# Calculated longitudinal speed of sound, mean nearest-neighbour distance and elastic constant C44 of crystals of two elements

The following table collects calculated values of the longitudinal speed of sound, mean nearest-neighbour distance and elastic constant C44 for 9 crystals of two elements. Each value was obtained with SevenNet-0, as implemented in SevenNet 0.13.0.

| crystal | structure | longitudinal speed of sound (km/s) | mean nearest-neighbour distance (Å) | C44 (GPa) |
|---|---|---|---|---|
| ThSn3 | Cu3Au type | 2.863 | 3.366 | 21.0 |
| Au4Ru | R-3m | 3.015 | 2.802 | 11.1 |
| GeTe | rock salt | 4.183 | 3.004 | 19.0 |
| TaFe2 | cubic Laves | 4.227 | 2.537 | 49.6 |
| Y2S3 | P-3m1 | 4.837 | 2.720 | 41.4 |
| ScCu | CsCl type | 4.868 | 2.819 | 23.1 |
| Mg2Ge | antifluorite | 4.947 | 2.779 | 19.2 |
| NbMo3 | P4/mmm | 5.500 | 2.774 | 40.6 |
| Ni2Mo | P6_3/mmc | 5.841 | 2.448 | 49.4 |

Crystals with a larger mean nearest-neighbour distance tend to have a lower elastic constant C44. The tendency does not hold for ThSn3 and Au4Ru: ThSn3 has the larger mean nearest-neighbour distance, 3.366 Å against 2.802 Å, but a higher elastic constant C44, 21.0 GPa against 11.1 GPa. The tendency is broken once more by ScCu in comparison with Mg2Ge. Of the two, ScCu shows the larger mean nearest-neighbour distance, 2.819 Å as opposed to 2.779 Å. Its elastic constant C44 of 23.1 GPa is higher than that of Mg2Ge, which is 19.2 GPa. Mg2Ge and NbMo3 have nearly the same mean nearest-neighbour distance, at 2.779 Å and 2.774 Å. Their elastic constants C44, however, differ clearly: 19.2 GPa and 40.6 GPa. The elastic constant C44 ranges from 11.1 GPa for Au4Ru to 49.6 GPa for TaFe2.